This step of the workflow collects the formation energy and minimum optical phonon frequency of 7 crystals that contain tungsten, each calculated with rev-vdW-DF2 using Quantum ESPRESSO 7.5.

<table>
<tr><th>crystal</th><th>structure</th><th>formation energy (eV/atom)</th><th>min. optical phonon at Γ (cm⁻¹)</th></tr>
<tr><td>WMoS4</td><td>P-6m2</td><td>-1.008</td><td>28.7</td></tr>
<tr><td>WS2</td><td>P6_3/mmc</td><td>-0.966</td><td>26.1</td></tr>
<tr><td>WMoSe2S2</td><td>P-6m2</td><td>-0.813</td><td>25.5</td></tr>
<tr><td>WSe2</td><td>P6_3/mmc</td><td>-0.554</td><td>22.2</td></tr>
<tr><td>WMoTe3S</td><td>P3m1</td><td>-0.324</td><td>25.7</td></tr>
<tr><td>WMo3Te6Se2</td><td>P-6m2</td><td>-0.263</td><td>16.0</td></tr>
<tr><td>WTeSe</td><td>P-6m2</td><td>-0.253</td><td>22.6</td></tr>
</table>

In this table, a higher minimum optical phonon frequency mostly goes along with a lower formation energy. This does not hold for WMoTe3S and WMoSe2S2. Although WMoTe3S has the higher minimum optical phonon frequency of the two (25.7 cm⁻¹ against 25.5 cm⁻¹), its formation energy is higher, at -0.324 eV/atom against -0.813 eV/atom. The minimum optical phonon frequency ranges from 16.0 cm⁻¹ for WMo3Te6Se2 to 28.7 cm⁻¹ for WMoS4. Taken together, the 4 crystals in the table that contain sulfur have a mean minimum optical phonon frequency of 26.5 cm⁻¹. For the other crystals, the mean is 20.3 cm⁻¹.